Crystals that contain copper and their calculated Fermi velocity, density of states near the Fermi level and volume per atom

The following table covers 15 crystals that contain copper. Their Fermi velocity, density of states near the Fermi level and volume per atom are not measured values but results of r2SCAN calculations that I carried out with VASP.

| crystal | structure | mean Fermi velocity (×10⁵ m/s) | DOS within 0.2 eV of the Fermi level (states/eV per atom) | volume per atom (Å³) |
|---|---|---|---|---|
| CuAuSnBi | P3m1 | 8.5 | 0.42 | 22.20 |
| MgCuPI | P4/mmm | 4.3 | 0.59 | 20.67 |
| LaCu2 | P6/mmm | 5.6 | 0.60 | 20.62 |
| CoCuSnBi | P3m1 | 5.2 | 0.59 | 18.70 |
| NiCuSb2 | P-3m1 | 7.7 | 0.36 | 18.26 |
| InCu | Imma | 10.8 | 0.27 | 17.70 |
| HfCu | CsCl type | 2.5 | 1.51 | 16.58 |
| Cu3Bi | Fm-3m | 7.7 | 0.32 | 15.94 |
| Al2Cu | P4/mmm | 10.9 | 0.26 | 15.86 |
| Cu2AuSn | Heusler | 11.8 | 0.25 | 15.73 |
| InCu2 | P6/mmm | 11.8 | 0.21 | 14.88 |
| AlCuAgPt | Pmmm | 7.8 | 0.34 | 14.40 |
| CuRhMo2 | P4mm | 2.4 | 1.17 | 14.32 |
| TlCuO2 | P-4m2 | 1.3 | 0.67 | 14.31 |
| AlCuPd2 | Heusler | 7.7 | 0.40 | 13.60 |

A higher Fermi velocity usually goes with a lower density of states near the Fermi level in this table. The tendency does not hold for CuAuSnBi and Cu3Bi. The Fermi velocity is 8.5 ×10⁵ m/s for CuAuSnBi and 7.7 ×10⁵ m/s for Cu3Bi, so it is higher for CuAuSnBi, whereas the density of states near the Fermi level of CuAuSnBi (0.42 states/eV per atom) is higher than that of Cu3Bi (0.32 states/eV per atom). The density of states near the Fermi level is highest for HfCu and lowest for InCu2, with values of 1.51 states/eV per atom and 0.21 states/eV per atom.